The values of density of states near the Fermi level and defect formation energy shown here for 9 point defects in crystals that contain antimony come from PBEsol calculations carried out in the unnamed plane-wave code.

```
crystal      crystal structure                                                       defect  DOS within 0.4 eV of the Fermi level (states/eV per atom)  defect formation energy (eV)
Cu2Sb                   P4/nmm                                 Sb vacancy, cell of 23 atoms                                                      0.311                           1.9
Ga4Sb3As                 P-43m                          Sb-on-Ga antisite, cell of 32 atoms                                                      0.133                           1.7
Cu3SbTe4                 I-42m                          Cu-on-Sb antisite, cell of 40 atoms                                                      0.467                           0.2
GeSnSb4Te8                 P-1                   Sb vacancy (site 1 of 2), cell of 27 atoms                                                      0.462                           0.6
NaFe4Sb12                 Im-3                                 Fe vacancy, cell of 33 atoms                                                      0.712                           1.2
Zr2Sb                   I4/mmm                                 Sb vacancy, cell of 29 atoms                                                      0.756                           2.3
Ga3InSb2As2               Pmm2         Sb vacancy (next to 2 Ga and 2 In), cell of 31 atoms                                                      0.134                           1.8
GaIn4Sb5                   R3m                   Sb vacancy (site 2 of 5), cell of 29 atoms                                                      0.233                           2.2
GeSb2Se4                  R-3m  Ge-on-Se antisite (next to 3 Ge and 3 Se), cell of 28 atoms                                                      0.374                           0.1
```

Of all the entries, the Sb vacancy in Zr2Sb comes out with the highest density of states near the Fermi level (0.756 states/eV per atom) and the Sb-on-Ga antisite in Ga4Sb3As with the lowest density of states near the Fermi level (0.133 states/eV per atom). The table shows no clear relationship between the defect formation energy and the density of states near the Fermi level. Of the crystals in the table, 3 contain gallium. Their mean density of states near the Fermi level is 0.167 states/eV per atom, while that of the others is 0.514 states/eV per atom. The defects are neutral, and their energies are for atoms exchanged with the pure elements.